Using r2SCAN in the unnamed code, we calculated the density, Fermi velocity and density of states near the Fermi level of 11 crystals that contain molybdenum, and the results are listed below.

| crystal | structure | density (g/cm³) | mean Fermi velocity (×10⁵ m/s) | DOS within 0.2 eV of the Fermi level (states/eV per atom) |
|---|---|---|---|---|
| CuIrMo2 | P4mm | 12.92 | 2.3 | 1.2 |
| TiNbMo2 | F-43m | 8.53 | 5.2 | 1.1 |
| TiNbMo2 | C2/m | 8.49 | 4.7 | 1.1 |
| TiTaMo2 | P4mm | 10.69 | 4.5 | 1.0 |
| Cu2Mo | P6/mmm | 9.67 | 3.0 | 0.9 |
| Al2Mo | I4/mmm | 5.47 | 3.2 | 0.9 |
| VMoC2 | P-3m1 | 7.17 | 3.0 | 0.8 |
| Ti2AlMo | Heusler | 5.72 | 3.3 | 0.7 |
| TiMoC | P3m1 | 6.88 | 2.0 | 0.5 |
| MoC | WC type | 8.67 | 5.8 | 0.2 |
| WMoC2 | Imm2 | 12.15 | 5.5 | 0.2 |

Knowing the density of states near the Fermi level of a crystal in this set tells you little about its density. The table spans density values from 5.47 g/cm³ for Al2Mo up to 12.92 g/cm³ for CuIrMo2.